# Crystals that contain aluminium compared by product of resistivity and mean free path, mean nearest-neighbour distance and Drude plasma energy

Values for product of resistivity and mean free path, mean nearest-neighbour distance and Drude plasma energy of 8 crystals that contain aluminium come from PBEsol calculations run in VASP 6.6.1. The mean atomic mass needs no calculation, just the formula.

| crystal | resistivity × mean free path (×10⁻¹⁶ Ω m²) | mean atomic mass (u) | mean nearest-neighbour distance (Å) | Drude plasma energy (eV) |
|---|---|---|---|---|
| Al3NiCuPt (Amm2) | 9.6 | 66.38 | 2.5250 | 6.5 |
| AlRu5 (P-6m2) | 7.5 | 88.72 | 2.6140 | 5.9 |
| Al2Co (CdI2 type) | 8.7 | 37.63 | 2.4284 | 5.8 |
| Al3CoCu2 (P4/mmm) | 11.3 | 44.50 | 2.5034 | 5.7 |
| NbAl2Ru3 (P4/mmm) | 12.8 | 75.01 | 2.6168 | 4.9 |
| TiAlCoNi (P4mm) | 8.8 | 48.12 | 2.4875 | 4.3 |
| Zr2AlSi2 (Immm) | 15.9 | 53.12 | 2.5667 | 4.2 |
| Ti2Al2Cu (R3m) | 15.4 | 42.65 | 2.6867 | 3.6 |

Al3NiCuPt has the highest Drude plasma energy (6.5 eV), Ti2Al2Cu the lowest (3.6 eV). The product of resistivity and mean free path and the Drude plasma energy tend to move in opposite directions: larger product of resistivity and mean free path, lower Drude plasma energy.

An exception: Al3NiCuPt has a larger product of resistivity and mean free path than Al2Co (9.6 ×10⁻¹⁶ Ω m², 8.7 ×10⁻¹⁶ Ω m²), and still its Drude plasma energy is higher (6.5 eV, 5.8 eV). With almost equal product of resistivity and mean free path (8.7 ×10⁻¹⁶ Ω m² and 8.8 ×10⁻¹⁶ Ω m²), Al2Co and TiAlCoNi still differ clearly in Drude plasma energy (5.8 eV and 4.3 eV).